We computed the mean nearest-neighbour distance and formation energy of 12 crystals that contain lead at the SevenNet-0+D3(BJ) level in SevenNet, and the table gathers the values. We include the mean atomic mass for reference. It is obtained from the formula, not computed.

\begin{tabular}{lrrr}
\hline
crystal & mean nearest-neighbour distance (Å) & mean atomic mass (u) & formation energy (eV/atom) \\
\hline
PbO (Pmn2\_1) & 2.26 & 111.6 & -1.163 \\
Li2GePbS4 (I-4) & 2.36 & 52.7 & -0.852 \\
ZrAl2PbO6 (R32) & 1.97 & 44.8 & -2.655 \\
NbAlPb2O6 (I4mm) & 2.09 & 63.0 & -2.190 \\
Zr3PbO8 (Cmmm) & 2.12 & 50.7 & -2.749 \\
SrHf2PbO6 (P4/mmm) & 2.23 & 74.8 & -3.067 \\
ZrTiPb2O6 (P4/mmm) & 2.16 & 64.9 & -2.409 \\
Sr2ZrPbO6 (Pmm2) & 2.20 & 57.0 & -2.530 \\
CaHf2PbO6 (Pmm2) & 2.12 & 70.0 & -3.037 \\
HfTi2Pb3O9 (Cmmm) & 2.11 & 69.3 & -2.469 \\
Ba4PbO5 (I4/mmm) & 2.67 & 83.7 & -2.354 \\
GePbO4 (Pmn2\_1) & 1.98 & 57.3 & -1.257 \\
\hline
\end{tabular}

Looking at the formation energy, the largest value belongs to Li2GePbS4 (-0.852 eV/atom) and the smallest to SrHf2PbO6 (-3.067 eV/atom). The formation energy and the mean nearest-neighbour distance do not appear to be related in any systematic way here. Averaged over the 3 crystals that contain hafnium, the formation energy is -2.858 eV/atom. For the remaining crystals it is -2.018 eV/atom.